# Films with (100) faces: work function and density of states near the Fermi level

This table collects calculated work function and density of states near the Fermi level for 7 films with (100) faces. The calculations were carried out in SIESTA with WC. The geometries come from an earlier relaxation with PBEsol.

| crystal | crystal structure | film | work function (eV) | DOS within 0.2 eV of the Fermi level (states/eV per atom) |
|---|---|---|---|---|
| BaAl4(100) | I4/mmm | 13.6 Å | 3.081 | 0.358 |
| Zr5CN4(100) | C2/m | 9.3 Å | 3.146 | 0.331 |
| SrPd2Ge2(100) | I4/mmm | 4.4 Å | 3.493 | 0.592 |
| MnGaNi2(100) | I4/mmm | 3.7 Å | 4.195 | 0.591 |
| ZrCo2Si2(100) | I4/mmm | 5.6 Å | 4.285 | 1.052 |
| HfNi2Si2(100) | I4/mmm | 3.7 Å | 4.295 | 0.612 |
| Co2C(100) | Pnnm | 4.3 Å | 4.530 | 1.230 |

- Looking at the density of states near the Fermi level, the two ends of the range are Co2C(100) at 1.230 states/eV per atom and Zr5CN4(100) at 0.331 states/eV per atom.
- In most cases a higher density of states near the Fermi level goes with a larger work function.
- BaAl4(100) goes against this. Its density of states near the Fermi level is higher than that of Zr5CN4(100) (0.358 states/eV per atom against 0.331 states/eV per atom), yet its work function is smaller (3.081 eV against 3.146 eV).
- Although the density of states near the Fermi level of SrPd2Ge2(100) (0.592 states/eV per atom) is very close to that of MnGaNi2(100) (0.591 states/eV per atom), the work function is quite different: 3.493 eV against 4.195 eV.